**A table of crystals that contain germanium with their bulk modulus and mean nearest-neighbour distance**

Calculations with PBE in Quantum ESPRESSO give the bulk modulus and mean nearest-neighbour distance for the 19 crystals that contain germanium in the table below.

| crystal | bulk modulus (GPa) | mean nearest-neighbour distance (Å) |
|---|---|---|
| GePb (zinc blende) | 35 | 2.79 |
| Ca6Ge2SO (Fm-3m) | 47 | 2.62 |
| GeSn (NiAs type) | 47 | 2.93 |
| Ge2PbSe3 (P-3m1) | 52 | 2.89 |
| Ca3GeN (Pm-3m) | 56 | 2.61 |
| Ge2PbS3 (P-3m1) | 59 | 2.78 |
| SiGe (zinc blende) | 74 | 2.42 |
| SiGe (P-6m2) | 74 | 2.41 |
| SiGe (R-3m) | 75 | 2.41 |
| Si10GeSn (Cm) | 79 | 2.39 |
| ZrTiGe2 (P4/mmm) | 108 | 2.68 |
| LiSiGeN3 (Cm) | 139 | 1.81 |
| CoGe (CsCl type) | 152 | 2.54 |
| MgGeO3 (R32) | 170 | 1.95 |
| RuGe (P2_13) | 173 | 2.47 |
| TiGeO3 (cubic perovskite) | 180 | 2.10 |
| GeSnO4 (Cmmm) | 188 | 1.95 |
| HfGeO4 (P-42_1m) | 200 | 1.95 |
| TiGeO4 (Cmmm) | 205 | 1.93 |

As a rule of thumb, a higher bulk modulus goes with a smaller mean nearest-neighbour distance in this table, with some exceptions. RuGe and Si10GeSn go against the tendency. Although the bulk modulus of RuGe is higher (173 GPa versus 79 GPa), its mean nearest-neighbour distance is larger than that of Si10GeSn (2.47 Å versus 2.39 Å). TiGeO3 and LiSiGeN3 also go against the tendency. Although TiGeO3 has the higher bulk modulus (180 GPa compared with 139 GPa), its mean nearest-neighbour distance (2.10 Å) is larger than that of LiSiGeN3 (1.81 Å). The 6 crystals that contain oxygen have a mean bulk modulus of 165 GPa, the others one of 86 GPa. The bulk modulus is highest for TiGeO4, at 205 GPa, and lowest for GePb, at 35 GPa.